For 11 films that contain aluminium, VASP calculations at the r2SCAN level give the ionisation energy, surface energy and band gap shown below.

```
crystal             crystal structure    film  ionisation energy (eV)  surface energy (J/m²)  band gap (eV)
AlInTl2Se4(100)                 I-42m   4.0 Å                     5.9                   0.24           1.40
Al2PN(11-20)                     P3m1   8.6 Å                     5.2                   0.39           1.55
AlGaIn3Sb5(11-20)                 R3m   4.5 Å                     5.1                   0.40           1.39
AlCdAsSe(11-20)                   R3m   8.2 Å                     5.9                   0.53           2.08
Al2GaIn2As5(11-20)                R3m   4.1 Å                     5.6                   0.54           2.05
AlInSbP(11-20)                    R3m  10.7 Å                     5.2                   0.64           1.10
AlGaAsP(11-20)                   P3m1   3.9 Å                     5.9                   0.66           2.26
Al2GaIn2P5(11-20)                 R3m   4.0 Å                     6.0                   0.66           2.37
AlInO3(11-20)                     R3m   6.5 Å                     6.7                   1.44           2.19
InAlN2(11-20)                     R3m   6.6 Å                     5.4                   1.60           1.30
Ga3AlN4(010)                       Cm   7.9 Å                     5.9                   2.11           2.32
```

Ionisation energy ranges from 5.1 eV for AlGaIn3Sb5(11-20) to 6.7 eV for AlInO3(11-20). By and large, the crystals with the larger band gap are also those with the higher ionisation energy. Compare Al2GaIn2As5(11-20) with AlInTl2Se4(100). With 2.05 eV, Al2GaIn2As5(11-20) has the larger band gap (against 1.40 eV), yet its ionisation energy of 5.6 eV is lower than the 5.9 eV of AlInTl2Se4(100).